Below you will find 9 films that contain nickel, together with their work function and density of states near the Fermi level. These numbers were calculated using VASP and PBEsol.

\begin{tabular}{lrrrr}
\hline
crystal & crystal structure & film & work function (eV) & DOS within 0.2 eV of the Fermi level (states/eV per atom) \\
\hline
Ni5P8Se2(001) & – & 14 Å, Se at the surface & 4.827 & 0.346 \\
NiPdSi(10-10) & P-62m & 5.3 Å & 4.769 & 0.423 \\
Ga4Ni3(001) & C2/m & 9.1 Å & 4.494 & 0.527 \\
VNi2H3(001) & – & 11 Å, V at the surface & 4.272 & 0.608 \\
CoNiB2(010) & Amm2 & 4.3 Å & 4.927 & 0.638 \\
GaNi2Sb(100) & Pmn2\_1 & 5.4 Å & 4.734 & 0.661 \\
TaNi2(001) & I4/mmm & 7.8 Å & 5.128 & 0.877 \\
Fe5Ni(010) & Cmmm & 3.9 Å & 4.958 & 1.169 \\
Ni5Pd(100) & C2/m & 11.3 Å & 4.683 & 1.772 \\
\hline
\end{tabular}

The largest work function in this table is that of TaNi2(001), 5.128 eV, while the smallest is that of VNi2H3(001), 4.272 eV. For these crystals, the density of states near the Fermi level and the work function do not appear to be related in any clear way.